The table below collects the maximum atomic spin moment, lattice parameter c and formation energy of 14 crystals of space group P4_122, all of which were calculated at the PBE+U level with VASP 6.6.1.

| crystal | max. spin moment of an atom (μB) | c (Å) | formation energy (eV/atom) |
|---|---|---|---|
| ZnCoRhO4 | 2.60 | 8.517 | −1.380 |
| NbNiCuO4 | 1.80 | 9.306 | −1.892 |
| MnAgOsO4 | 4.51 | 8.524 | −1.247 |
| TaCrCuO4 | 3.75 | 9.598 | −2.262 |
| MnZn2O4 | 3.18 | 8.378 | −1.822 |
| LiTaFeO4 | 3.72 | 8.278 | −2.666 |
| NaLiCoF4 | 2.79 | 8.995 | −2.767 |
| LiFeCuF4 | 3.78 | 8.748 | −2.327 |
| ZnCoIrO4 | 2.63 | 8.592 | −1.324 |
| LiCoMoO4 | 2.65 | 8.539 | −1.933 |
| NaMnWO4 | 4.58 | 8.802 | −2.098 |
| Tl2FeF4 | 3.78 | 9.652 | −2.234 |
| NaTaMnO4 | 4.60 | 8.714 | −2.741 |
| FeCu2F4 | 3.78 | 9.752 | −1.739 |

No consistent connection between the lattice parameter c and the maximum atomic spin moment emerges from these data. Although the lattice parameters c of MnAgOsO4 (8.524 Å) and LiCoMoO4 (8.539 Å) are almost equal, their maximum atomic spin moments differ markedly, at 4.51 μB and 2.65 μB.